Below are 11 crystals of space group Cmc2_1. The volume per atom and density in the table come from MACE-MPA-0+D3(BJ) calculations run in MACE 0.3.16. The mean atomic mass is not a calculated result. It follows directly from the chemical formula.

```
crystal   mean atomic mass (u)  volume per atom (Å³)  density (g/cm³)
Si2N2O                   20.04                  11.9            2.797
Zn2CdO3                  48.53                  13.4            5.999
Al2O3                    20.39                  13.5            2.517
AlIn2N3                  49.77                  13.7            6.047
Ga3AsN2                  52.02                  14.4            5.986
BrF3                     34.22                  17.7            3.212
Zn2CdS3                  56.56                  21.2            4.424
Zn2CdSe3                 80.01                  24.7            5.379
Cd3Se2S                  87.87                  27.7            5.271
Zn2CdTe3                104.33                  30.7            5.646
Cs2S3                    72.40                  34.3            3.500
```

There is a tendency for the volume per atom to be larger where the mean atomic mass is higher. An exception to this is AlIn2N3 compared with BrF3. Its mean atomic mass is higher (49.77 u against 34.22 u), and still its volume per atom (13.7 Å³) is smaller than that of BrF3 (17.7 Å³).